Calculated minimum optical phonon frequency and formation energy of crystals that contain niobium

For 13 crystals that contain niobium, the minimum optical phonon frequency and formation energy were calculated with PET-OMAD-S using UPET 0.3.1, and the values are given below. It should be kept in mind that the mean atomic mass is given by the formula alone.

```json
[
  {"crystal": "TaNb2WGe4", "structure": "R3m", "min. optical phonon at Γ (cm⁻¹)": 65, "mean atomic mass (u)": 105.14, "formation energy (eV/atom)": 0.1085},
  {"crystal": "NbWC", "structure": "Pmn2_1", "min. optical phonon at Γ (cm⁻¹)": 117, "mean atomic mass (u)": 96.25, "formation energy (eV/atom)": -0.3530},
  {"crystal": "NbBiTe4", "structure": "Pmn2_1", "min. optical phonon at Γ (cm⁻¹)": 21, "mean atomic mass (u)": 135.38, "formation energy (eV/atom)": -0.1995},
  {"crystal": "TaNbSb2", "structure": "Imm2", "min. optical phonon at Γ (cm⁻¹)": 110, "mean atomic mass (u)": 129.34, "formation energy (eV/atom)": -0.1293},
  {"crystal": "TiNb2C3", "structure": "Immm", "min. optical phonon at Γ (cm⁻¹)": 175, "mean atomic mass (u)": 44.95, "formation energy (eV/atom)": -0.7644},
  {"crystal": "NbSbTe4", "structure": "Cmmm", "min. optical phonon at Γ (cm⁻¹)": -75, "mean atomic mass (u)": 120.84, "formation energy (eV/atom)": 0.0447},
  {"crystal": "ZrNbN2", "structure": "P4/mmm", "min. optical phonon at Γ (cm⁻¹)": -49, "mean atomic mass (u)": 53.04, "formation energy (eV/atom)": -1.5642},
  {"crystal": "Nb2CN", "structure": "P4/mmm", "min. optical phonon at Γ (cm⁻¹)": -112, "mean atomic mass (u)": 52.96, "formation energy (eV/atom)": -0.9123},
  {"crystal": "TaNbSiC", "structure": "R3m", "min. optical phonon at Γ (cm⁻¹)": 130, "mean atomic mass (u)": 78.49, "formation energy (eV/atom)": -0.5080},
  {"crystal": "Nb7V", "structure": "P2/m", "min. optical phonon at Γ (cm⁻¹)": 68, "mean atomic mass (u)": 87.66, "formation energy (eV/atom)": 0.0291},
  {"crystal": "Ta3Nb2C5", "structure": "R3m", "min. optical phonon at Γ (cm⁻¹)": 63, "mean atomic mass (u)": 78.87, "formation energy (eV/atom)": -0.0885},
  {"crystal": "TaNbAl6", "structure": "C2/m", "min. optical phonon at Γ (cm⁻¹)": 125, "mean atomic mass (u)": 54.47, "formation energy (eV/atom)": -0.3646},
  {"crystal": "Nb3B3N8", "structure": "P-6", "min. optical phonon at Γ (cm⁻¹)": -302, "mean atomic mass (u)": 30.23, "formation energy (eV/atom)": -0.6216}
]
```

Where the formation energy is higher, the mean atomic mass is mostly higher too. An exception is found in TaNb2WGe4 and NbBiTe4: the formation energy of TaNb2WGe4 is higher (0.1085 eV/atom against -0.1995 eV/atom), yet its mean atomic mass is lower (105.14 u against 135.38 u). Of all entries, TaNb2WGe4 has the highest formation energy, at 0.1085 eV/atom, while ZrNbN2 has the lowest, at -1.5642 eV/atom. Averaged over the 3 crystals that contain nitrogen, the formation energy is -1.0327 eV/atom, while the remaining crystals average -0.2225 eV/atom. The phonon frequencies are tabulated with imaginary frequencies given a negative sign. An imaginary frequency signals that the structure, as set up, is not stable.